## Band gaps for a set of crystals of space group C2/m

The values in the table below are the band gaps of 6 crystals of space group C2/m, calculated with PBE+D3 using SIESTA. Before these calculations, the structures were relaxed with PBEsol. The mean atomic mass follows from the formula of each crystal and is not one of the calculated results.

```
crystal    band gap (eV)  mean atomic mass (u)
Na2Ag3Cl5            2.0                 54.68
Ga2O3                2.2                 37.49
Ga4GeO8              2.2                 36.89
Li2ZnGeO4            2.6                 26.99
Mg5ZnO6              3.8                 23.57
Al2O3                4.6                 20.39
```

The mean atomic mass and the band gap broadly run against each other here, so that a higher mean atomic mass usually comes with a smaller band gap.